**Computed cohesive energy, shortest interatomic distance and volume per atom, crystals of two elements**

Given: the cohesive energy, shortest interatomic distance and volume per atom of 6 crystals of two elements, as calculated with r2SCAN in the unnamed code.

| crystal | structure | cohesive energy (eV/atom) | shortest distance (Å) | volume per atom (Å³) |
|---|---|---|---|---|
| SiS2 | Ibam | 4.3 | 2.134 | 26.53 |
| Ti3Al | P6_3/mmc | 4.7 | 2.813 | 16.56 |
| InN | zinc blende | 3.7 | 2.165 | 15.62 |
| Mo2N | I4_1/amd | 5.7 | 2.089 | 11.96 |
| HfO2 | Pca2_1 | 7.8 | 2.031 | 11.13 |
| Li2O | antifluorite | 4.0 | 1.980 | 7.97 |

Of these, HfO2 has the highest cohesive energy (7.8 eV/atom) and InN the lowest cohesive energy (3.7 eV/atom). No clear link between cohesive energy and shortest interatomic distance appears in these data.